All values in the table come from rSCAN calculations in GPAW, and they cover the elastic constant C12, lattice parameter a, Young's modulus and elastic constant C11 of 8 crystals with the zinc-blende structure.

| crystal | C12 (GPa) | a (Å) | Young's modulus (GPa) | C11 (GPa) |
|---|---|---|---|---|
| CuI | 37.1 | 6.05 | 40.88 | 54.7 |
| AlAs | 55.4 | 5.68 | 112.98 | 117.2 |
| AlSb | 40.4 | 6.17 | 82.45 | 86.5 |
| CuCl | 54.9 | 5.36 | 24.75 | 64.9 |
| CuBr | 45.2 | 5.67 | 30.99 | 57.4 |
| GaP | 65.5 | 5.48 | 140.43 | 144.6 |
| InP | 53.5 | 5.89 | 89.85 | 98.9 |
| InAs | 44.1 | 6.10 | 74.63 | 82.2 |

The largest lattice parameter a belongs to AlSb (6.17 Å), while CuCl has the smallest (5.36 Å). Broadly speaking, a crystal with a higher elastic constant C12 has a smaller lattice parameter a, but the pattern is not strict. Compare AlAs with CuCl. The elastic constant C12 of AlAs is higher (55.4 GPa against 54.9 GPa), and still its lattice parameter a of 5.68 Å is larger than that of CuCl, which is 5.36 Å. The series CuCl 5.36 Å, CuBr 5.67 Å, CuI 6.05 Å replaces one element by the next one down its group, and each step raises the lattice parameter a.